# Calculated change in volume per atom and distance to the site's neighbours of point defects in crystals that contain silicon

In this table, 12 point defects in crystals that contain silicon appear with their change in volume per atom and distance to the site's neighbours. None of the numbers were measured. All were calculated with PBE in GPAW.

| crystal | crystal structure | defect | change in volume (%) | mean distance to neighbours (Å) |
|---|---|---|---|---|
| SrNbRu2Si2 | P4mm | W-doped, cell of 24 atoms | -1.41 | 2.7821 |
| Si5Ge6Sn | Pmm2 | P-doped, cell of 24 atoms | -0.50 | 2.4790 |
| Si4GeC3 | P-43m | 12.5% Al | 1.07 | 2.1336 |
| SiO2 | rutile | 12.5% N | 1.59 | 1.8300 |
| HfTiSi4 | Amm2 | 25% Ga | 2.60 | 2.7037 |
| Si5Ge3 | P3m1 | Ga-doped, cell of 32 atoms | 0.10 | 2.4212 |
| PdRuSi2 | Pmn2_1 | 12.5% Zn | 0.93 | 2.5894 |
| SiPbC2 | R3m | Bi-doped, −1% biaxial strain in the (0001) plane, cell of 28 atoms | 1.10 | 2.2577 |
| Si4Ge7Sn | Cm | 25% P | 0.13 | 2.4339 |
| SiGe | zinc blende | N-doped, cell of 32 atoms | -4.03 | 2.0303 |
| CoNiSi4 | Pmmn | Fe-doped, cell of 24 atoms | 0.14 | 2.3190 |
| Si3Ge4Sn | R3m | Ga-doped, cell of 32 atoms | 0.23 | 2.4635 |

Of all entries, HfTiSi4 with 25% Ga has the largest change in volume per atom (2.60 %) and N-doped SiGe the smallest (-4.03 %). Knowing the distance to the site's neighbours of a crystal here says little about its change in volume per atom.